Electron affinity, band gap and surface energy across films with (11-20) faces that contain iodine

The table lists electron affinity, band gap and surface energy for 9 films with (11-20) faces that contain iodine. We compute every value with PBEsol, running Quantum ESPRESSO.

| crystal | crystal structure | film | electron affinity (eV) | band gap (eV) | surface energy (J/m²) |
|---|---|---|---|---|---|
| Y3Si2I(11-20) | P-3m1 | 4.1 Å | 3.4 | 0.389 | 1.09 |
| BaSrPI(11-20) | R3m | 6.9 Å | 2.3 | 0.739 | 0.64 |
| Mg2AsI(11-20) | P3m1 | 8.2 Å | 3.7 | 1.218 | 0.52 |
| MgZnPI(11-20) | P3m1 | 6.4 Å | 3.6 | 1.608 | 0.37 |
| BaSrI2F2(11-20) | R-3m | 6.4 Å | 2.3 | 3.222 | 0.16 |
| ZnCdAsI(11-20) | R3m | 4.4 Å | 3.3 | 2.356 | 0.16 |
| Hg2AsI(11-20) | R3m | 6.7 Å | 3.9 | 1.578 | 0.10 |
| Ag2IBr(11-20) | R3m | 8.9 Å | 4.2 | 1.698 | 0.07 |
| CaHgI2F2(11-20) | R-3m | 7.8 Å | 4.0 | 2.232 | 0.04 |

The band gap runs from 0.389 eV for Y3Si2I(11-20) up to 3.222 eV for BaSrI2F2(11-20). Surface energy and band gap tend to pull in opposite directions here: a higher surface energy usually comes with a smaller band gap. Compare BaSrI2F2(11-20) with Ag2IBr(11-20). With 0.16 J/m² against 0.07 J/m², BaSrI2F2(11-20) has the higher surface energy, yet its band gap of 3.222 eV comes out larger than the 1.698 eV we find for Ag2IBr(11-20).